**Calculated band gap and mean nearest-neighbour distance for crystals that contain magnesium**

The 9 crystals that contain magnesium in the table come with their band gap and mean nearest-neighbour distance. These are PBE results from the unnamed code.

```
crystal	structure	band gap (eV)	mean nearest-neighbour distance (Å)
Mg3Al2Pd3	Pmm2	0.00	2.742
Mg4CuO5	I4/m	0.00	2.108
Mg2PdPt	C2/m	0.00	2.723
MgZnCdHgSe4	Aem2	0.63	2.557
Mg4Zn2CdO7	C2/m	1.49	2.093
Mg2WGeO6	R3	1.99	1.991
MgZnO2	Cmmm	2.00	1.969
MgSe	P6_3mc	2.54	2.595
Mg2As2O7	C2/m	3.22	1.768
```

Crystals with a larger band gap mostly have a smaller mean nearest-neighbour distance. An example against the trend: MgSe has a band gap of 2.54 eV, Mg4Zn2CdO7 one of 1.49 eV. The mean nearest-neighbour distance of MgSe is 2.595 Å, which is larger than 2.093 Å for Mg4Zn2CdO7.